# Table of band gap and effective hole mass for crystals of space group P-42m

The band gap and effective hole mass in this table come from r2SCAN calculations in VASP 6.6.1 and cover 12 crystals of space group P-42m.

| crystal | band gap (eV) | hole mass (mₑ) |
|---|---|---|
| Al2GaInSb4 | 0.60 | 0.134 |
| Ga4Sb2AsP | 0.37 | 0.083 |
| Al4SbAsP2 | 0.89 | 0.282 |
| AlIn7P8 | 1.35 | 0.208 |
| HfGe3O8 | 2.44 | 1.753 |
| Si14GeSn | 0.50 | 0.222 |
| AlGa2InSb4 | 0.45 | 0.088 |
| Ga4SbAsP2 | 0.62 | 0.139 |
| HfSn3O8 | 2.46 | 1.311 |
| Ga3InTl4Se8 | 0.90 | 0.613 |
| Mg5CdAs4 | 0.62 | 0.468 |
| Mg3Zn3As4 | 0.39 | 0.189 |

Where the band gap is larger, the effective hole mass is usually larger too. AlIn7P8 does not fit the trend. Compared with Mg5CdAs4, its band gap is larger (1.35 eV against 0.62 eV), while its effective hole mass is smaller (0.208 mₑ against 0.468 mₑ). The largest effective hole mass in the table belongs to HfGe3O8 (1.753 mₑ), the smallest to Ga4Sb2AsP (0.083 mₑ).